Calculated lattice parameter a and maximum zone-centre phonon frequency without LO shift for 9 crystals of space group I4/m follow. Method: rigid-ion Morse, program: LAMMPS 22 Jul 2025. Mean atomic mass follows directly from composition and needs no calculation.

```
crystal	a (Å)	mean atomic mass (u)	max. phonon at Γ, no LO shift (cm⁻¹)
Ba4SrO5	8.583	71.69	384.00
Ba4CaO5	8.455	66.94	413.01
Ca4ZnO5	7.364	30.57	563.37
Mg4ZnO5	6.681	24.26	609.16
Sr2ZrSnO6	5.770	48.12	902.76
Ca2ZrSnO6	5.643	38.61	929.03
Mg2ZrSnO6	5.585	35.45	987.48
Ca2ZrTiO6	5.552	31.52	933.71
Ca2TiSnO6	5.500	34.27	889.03
```

Crystals with a higher maximum zone-centre phonon frequency without LO shift mostly have a smaller lattice parameter a. Ca2ZrSnO6 and Ca2TiSnO6 break the pattern. Maximum zone-centre phonon frequency without LO shift: 929.03 cm⁻¹ for Ca2ZrSnO6, 889.03 cm⁻¹ for Ca2TiSnO6. Lattice parameter a: 5.643 Å for Ca2ZrSnO6, 5.500 Å for Ca2TiSnO6, so the lattice parameter a of Ca2ZrSnO6 is larger.

The highest maximum zone-centre phonon frequency without LO shift in the table belongs to Mg2ZrSnO6 (987.48 cm⁻¹), the lowest to Ba4SrO5 (384.00 cm⁻¹). For the 4 crystals that contain zirconium, the mean maximum zone-centre phonon frequency without LO shift comes to 938.25 cm⁻¹. The other crystals give 571.71 cm⁻¹. Down the group, maximum zone-centre phonon frequency without LO shift falls at each step: Mg2ZrSnO6 987.48 cm⁻¹, Ca2ZrSnO6 929.03 cm⁻¹, Sr2ZrSnO6 902.76 cm⁻¹.